Results for crystals of space group P2_1/c that contain phosphorus: mean nearest-neighbour distance and lattice parameter c

Using GPAW at the PBEsol level, I obtained the mean nearest-neighbour distance and lattice parameter c of 6 crystals of space group P2_1/c that contain phosphorus, as listed below.

```json
[
  {"crystal": "Sn2P2O7", "mean nearest-neighbour distance (Å)": 1.6461, "c (Å)": 7.287},
  {"crystal": "CuP2", "mean nearest-neighbour distance (Å)": 2.2147, "c (Å)": 7.453},
  {"crystal": "CdP4", "mean nearest-neighbour distance (Å)": 2.2729, "c (Å)": 7.601},
  {"crystal": "BiPO4", "mean nearest-neighbour distance (Å)": 1.6936, "c (Å)": 8.157},
  {"crystal": "Zn3P2O8", "mean nearest-neighbour distance (Å)": 1.6476, "c (Å)": 8.695},
  {"crystal": "AgP2", "mean nearest-neighbour distance (Å)": 2.2854, "c (Å)": 7.768}
]
```

No clear tendency links the lattice parameter c to the mean nearest-neighbour distance among these crystals. The mean lattice parameter c is 8.046 Å among the 3 crystals that contain oxygen and 7.607 Å among the others. The lattice parameter c is largest for Zn3P2O8, with 8.695 Å, and smallest for Sn2P2O7, with 7.287 Å.